### Computed volume per atom, band gap, density and lattice parameter c of selected crystals of space group P-6m2 that contain oxygen

This table collects calculated volume per atom, band gap, density and lattice parameter c for 9 crystals of space group P-6m2 that contain oxygen. The calculations were carried out in the unnamed code with LDA.

| crystal | volume per atom (Å³) | band gap (eV) | density (g/cm³) | c (Å) |
|---|---|---|---|---|
| AlGaIn2O6 | 10.91 | 2.0 | 6.428 | 11.86 |
| Al2CdSnO6 | 11.81 | 0.0 | 5.356 | 12.26 |
| In2CdSiO6 | 12.22 | 0.0 | 6.334 | 12.07 |
| In2CdGeO6 | 12.58 | 0.0 | 6.739 | 12.23 |
| Sc2CdSnO6 | 12.64 | 0.0 | 5.479 | 12.00 |
| SiCO4 | 13.09 | 5.4 | 2.201 | 7.85 |
| In2CdSnO6 | 13.27 | 0.0 | 6.966 | 12.34 |
| TiSiO4 | 20.06 | 4.0 | 1.931 | 9.01 |
| SnSiO4 | 21.89 | 2.9 | 2.664 | 9.32 |

There is a general tendency for the band gap to be smaller where the lattice parameter c is larger.